## Band gaps of crystals that contain tin

Below are the band gaps of 10 crystals that contain tin. They were calculated with GPAW, using LDA. These calculations started from structures that had already been relaxed with r2SCAN+rVV10. The mean atomic mass was not a result of the calculations. It followed directly from the formula.

```
crystal            mean atomic mass (u)  band gap (eV)
MgSnO2 (P4mm)                      43.8          1.518
SnPS3 (R-3)                        49.2          1.409
SnSeS (Pm)                         76.6          0.622
GeSnO2 (P4mm)                      55.8          0.575
HfPt2SnSe8 (P2/m)                 109.9          0.224
GeSnSe2 (P4mm)                     87.3          0.146
Ga2Sn2Te5 (P-3m1)                 112.8          0.000
WSnTe4 (P3m1)                     135.5          0.000
MoSnS4 (P2/m)                      57.1          0.000
WSnSe2S2 (P3m1)                    87.4          0.000
```

Band gap and mean atomic mass tended to move in opposite directions: where the band gap was larger, the mean atomic mass was mostly lower. HfPt2SnSe8 was an exception when compared with MoSnS4. Its band gap was larger, 0.224 eV against 0.000 eV, and yet its mean atomic mass was higher, 109.9 u against 57.1 u.

Measured band gaps are usually larger than those calculated with LDA.